**Computed density of states near the Fermi level and Fermi velocity for crystals of the Cu3Au type**

For 8 crystals of the Cu3Au type, the following table gives the density of states near the Fermi level and Fermi velocity as calculated with LDA in Elk. Before these calculations, all structures were relaxed with PBE. Keep in mind that the mean atomic mass column is taken from the formula, not from the calculations.

| crystal | mean atomic mass (u) | DOS within 0.2 eV of the Fermi level (states/eV per atom) | mean Fermi velocity (×10⁵ m/s) |
|---|---|---|---|
| FePt3 | 160.27 | 1.22 | 2.754 |
| ScIr3 | 155.40 | 1.06 | 3.914 |
| HfIr3 | 188.79 | 0.72 | 4.873 |
| ZrIr3 | 166.97 | 0.72 | 5.013 |
| ScPt3 | 157.55 | 0.71 | 3.788 |
| ScPd3 | 91.05 | 0.66 | 3.617 |
| ScAl3 | 31.48 | 0.34 | 6.898 |
| Pt3Sn | 175.99 | 0.30 | 2.986 |

Looking down the density of states near the Fermi level column, the largest value belongs to FePt3 (1.22 states/eV per atom) and the smallest to Pt3Sn (0.30 states/eV per atom). Sorting by mean atomic mass leaves the density of states near the Fermi level scattered without a clear pattern.